The band gaps of 7 crystals that contain oxygen appear in the table that follows. They come from calculations with revPBE, carried out in Elk. The crystal structures had been relaxed beforehand with PBE+D3(BJ). We should add that the mean atomic mass comes from the formula of each crystal rather than from the calculations.

```
crystal,structure,mean atomic mass (u),band gap (eV)
ZnO,wurtzite,40.69,0.9
ZnO,P6_3/mmc,40.69,0.8
ZnSnO2,P4mm,54.02,1.5
MgSnO2,P4mm,43.75,1.6
CuSnO2,P4mm,53.56,0.0
ZnO,P4_2/mnm,40.69,0.9
ZnO,zinc blende,40.69,0.8
```

In this table there is no clear relation between the mean atomic mass and the band gap. Compare ZnSnO2 and CuSnO2. Their mean atomic masses are nearly equal (54.02 u and 53.56 u), whereas the band gap is 1.5 eV for the one and 0.0 eV for the other.